A table of crystals that contain titanium with elastic constant C12 and Debye temperature

The elastic constant C12 and Debye temperature below are computed values. We got them with MACE-MPA-0+D3(BJ) in MACE, for 8 crystals that contain titanium. The mean atomic mass is just the formula, worked out. No calculation needed.

| crystal | mean atomic mass (u) | C12 (GPa) | elastic Debye temperature (K) |
|---|---|---|---|
| MgTiO3 (R3c) | 24 | 123 | 699 |
| BaSr2Ti3O9 (P-3m1) | 40 | 106 | 653 |
| SrTi2SnO6 (Fm-3m) | 40 | 123 | 624 |
| BaSr2ZrTi2O9 (P-3m1) | 43 | 106 | 599 |
| BaSr2Ti4PbO12 (P4/mmm) | 45 | 100 | 594 |
| Sr2HfTiO6 (P4/mmm) | 50 | 121 | 574 |
| Ba2SrTi3O9 (P3m1) | 43 | 81 | 490 |
| BaCaTi2O6 (P4mm) | 37 | 84 | 473 |

The Debye temperature runs from 473 K for BaCaTi2O6 up to 699 K for MgTiO3. Put the elastic constant C12 next to the Debye temperature. Mostly, when one goes up, so does the other. Here's an exception. The elastic constant C12 of Sr2HfTiO6, 121 GPa, is higher than the 106 GPa of BaSr2Ti3O9. Even so, the Debye temperature of Sr2HfTiO6 is lower: 574 K, where BaSr2Ti3O9 has 653 K.